## Computed volume per atom, formation energy and bulk modulus of selected crystals of space group Cmmm

The volume per atom, formation energy and bulk modulus given here for 14 crystals of space group Cmmm are calculated values (PET-OMat-S, UPET 0.3.1).

```
crystal,volume per atom (Å³),formation energy (eV/atom),bulk modulus (GPa)
Fe3Co2Ni,11.45,-0.01,171.2
Cr5Ni,11.48,0.12,164.4
MnFe6Pt,12.07,0.00,157.7
Fe3Co2Pd,12.41,0.03,164.7
Fe3Co2Pt,12.44,-0.05,173.4
Ti2AlCo4Ag,12.93,-0.30,158.5
Al2GaNi2Pt,13.18,-0.60,162.0
Ni3PdSi8,14.06,-0.30,137.0
TaZn2,15.65,-0.05,128.7
TiTa4Al18W,15.82,-0.30,128.8
YNi2Pt3,16.43,-0.63,165.7
MgZrInNi2,16.99,-0.31,98.6
CaZn3Pd2,17.89,-0.56,84.4
Zr2ZnInNi,18.43,-0.42,106.9
```

With 173.4 GPa, the bulk modulus of Fe3Co2Pt is the highest in the set. With 84.4 GPa, that of CaZn3Pd2 is the lowest. Crystals with a higher bulk modulus tend to have a smaller volume per atom, although not without exception. One deviation concerns YNi2Pt3 and MnFe6Pt: with 165.7 GPa against 157.7 GPa, YNi2Pt3 has the higher bulk modulus, yet its volume per atom, 16.43 Å³, is larger than the 12.07 Å³ of MnFe6Pt.